# Ionisation energy and minimum direct gap for a set of films that contain oxygen

This table holds 15 films that contain oxygen. For each one it gives the ionisation energy and minimum direct gap, as calculated with PBEsol in VASP.

| crystal | crystal structure | film | ionisation energy (eV) | minimum direct gap (eV) |
|---|---|---|---|---|
| MgAlInO4(11-20) | R3m | 4.9 Å | 5.65 | 1.7 |
| HfTiO4(010) | Pc | 9.4 Å | 7.62 | 2.9 |
| AlInO3(10-10) | P6_3/mmc | 5.6 Å | 6.07 | 1.5 |
| ZnCdO2(11-20) | P3m1 | 13.5 Å | 5.69 | 0.5 |
| Al2O3(11-20) | R-3c | 4.8 Å | 6.73 | 3.0 |
| LaCuSO(100) | P4/nmm | 7.9 Å | 3.98 | 1.7 |
| Y2TeO2(100) | I4/mmm | 3.9 Å | 4.49 | 1.3 |
| Ca4SbPO(100) | I4mm | 4.5 Å | 2.60 | 1.0 |
| La2Zn2SbAsO2(100) | – | 8 Å, As at the surface | 2.91 | 0.7 |
| MgZn2O3(100) | Cmc2_1 | 4.9 Å | 6.35 | 2.3 |
| LaGaO3(001) | Pnma | 11.0 Å | 6.14 | 2.6 |
| Ga2O3(100) | C2/m | 17.9 Å | 7.07 | 2.2 |
| ZrTiO4(001) | C2/m | 14.4 Å | 6.28 | 2.8 |
| MgCu2O3(100) | Pmmn | 4.0 Å | 5.29 | 0.2 |
| Al2Ga2SiO8(001) | C2/m | 22.3 Å | 6.68 | 1.8 |

The ionisation energy and the minimum direct gap tend to rise together. A higher ionisation energy usually comes with a larger minimum direct gap. Compare ZnCdO2(11-20) and LaCuSO(100): ionisation energy 5.69 eV and 3.98 eV, minimum direct gap 0.5 eV and 1.7 eV. Here the crystal with the higher ionisation energy has the smaller minimum direct gap, against the trend.